# Formation energy, longitudinal speed of sound, Young's modulus and band gap of crystals that contain potassium

For 7 crystals that contain potassium, the table reports the formation energy, longitudinal speed of sound, Young's modulus and band gap, computed at the r2SCAN level in the unnamed plane-wave code.

| crystal | structure | formation energy (eV/atom) | longitudinal speed of sound (km/s) | Young's modulus (GPa) | band gap (eV) |
|---|---|---|---|---|---|
| KLaSn2O6 | Pmm2 | -2.37 | 6.81 | 239.97 | 2.3 |
| KLaHf2O6 | Fm-3m | -3.45 | 6.48 | 259.25 | 3.2 |
| Rb2KNb3O9 | P3m1 | -2.73 | 5.32 | 85.96 | 2.9 |
| K2GeSnSb2 | P3m1 | -0.37 | 3.39 | 40.16 | 0.3 |
| KAg2Cl3 | Immm | -1.15 | 3.30 | 23.30 | 2.2 |
| K2AlInTe4 | I-42m | -0.93 | 2.86 | 31.03 | 1.7 |
| Cs2Rb3KBr6 | Cmmm | -2.06 | 2.71 | 23.54 | 4.9 |

Values of the longitudinal speed of sound lie between 2.71 km/s, for Cs2Rb3KBr6, and 6.81 km/s, for KLaSn2O6. As a tendency, the longitudinal speed of sound is higher for crystals whose Young's modulus is higher.

The tendency does not hold for KLaHf2O6 and KLaSn2O6. Although the Young's modulus of KLaHf2O6 is higher (259.25 GPa compared with 239.97 GPa), its longitudinal speed of sound, 6.48 km/s, is lower than that of KLaSn2O6, 6.81 km/s. For the 3 crystals that contain oxygen, the longitudinal speed of sound averages 6.20 km/s. The other crystals average 3.06 km/s.